## Log entry: densities of states near the Fermi level of crystals of space group P-3m1

The numbers in this table are calculated, not measured: densities of states near the Fermi level for 14 crystals of space group P-3m1, from PBE runs in ABINIT. For the mean atomic mass, the formula is all we need, so it isn't a result of the calculations.

| crystal | mean atomic mass (u) | DOS within 0.2 eV of the Fermi level (states/eV per atom) |
|---|---|---|
| LiAl2AgSi2 | 37 | 0.165 |
| Zr2TiC3 | 44 | 0.153 |
| RuMo | 99 | 0.928 |
| TiAl2Ru3 | 68 | 0.614 |
| NbMoN2 | 54 | 0.401 |
| Al6Co2Ni | 38 | 0.611 |
| LiGa2AgSi2 | 52 | 0.231 |
| MgAu2C2 | 88 | 0.544 |
| AlIn2P3 | 58 | 0.481 |
| Al3Pt2 | 94 | 0.177 |
| HgSn2Te2Se | 129 | 0.372 |
| Ti3TaN4 | 48 | 0.628 |
| LuScTi2O6 | 41 | 0.456 |
| AlSb2P3 | 61 | 0.341 |

RuMo comes out with the highest density of states near the Fermi level, 0.928 states/eV per atom. The lowest density of states near the Fermi level belongs to Zr2TiC3, at 0.153 states/eV per atom. Knowing the mean atomic mass here doesn't tell you much about the density of states near the Fermi level.